We start from 7 crystals that contain vanadium. For each of them the table gives the density, maximum atomic spin moment and volume per atom, calculated at the r2SCAN+D3(BJ) level with GPAW.

\begin{tabular}{lrrr}
\hline
crystal & density (g/cm³) & max. spin moment of an atom (μB) & volume per atom (Å³) \\
\hline
Hf2VTe2S4 (C2/m) & 5.85 & 1.5 & 24.94 \\
VSn3Se8 (P-3m1) & 5.87 & 1.5 & 24.51 \\
VSnSe4 (P2/m) & 5.77 & 1.4 & 23.27 \\
HfTiVTe2S4 (Cm) & 5.32 & 1.6 & 22.92 \\
VPt2Te3Se3 (P3m1) & 8.59 & 1.9 & 22.78 \\
VSnSe2S2 (P3m1) & 4.93 & 1.3 & 21.97 \\
Zr2TiVS8 (P-3m1) & 3.65 & 1.3 & 20.41 \\
\hline
\end{tabular}

Split the table into the 3 crystals that contain tellurium and the rest. The mean maximum atomic spin moment is 1.7 μB in the first group and 1.4 μB in the second. Compare the density with the maximum atomic spin moment: where one is higher, the other is usually larger too. A counterexample is found in Hf2VTe2S4 and HfTiVTe2S4: 5.85 g/cm³ against 5.32 g/cm³ in density, so Hf2VTe2S4 has the higher density, but 1.5 μB against 1.6 μB in maximum atomic spin moment, so its maximum atomic spin moment is smaller.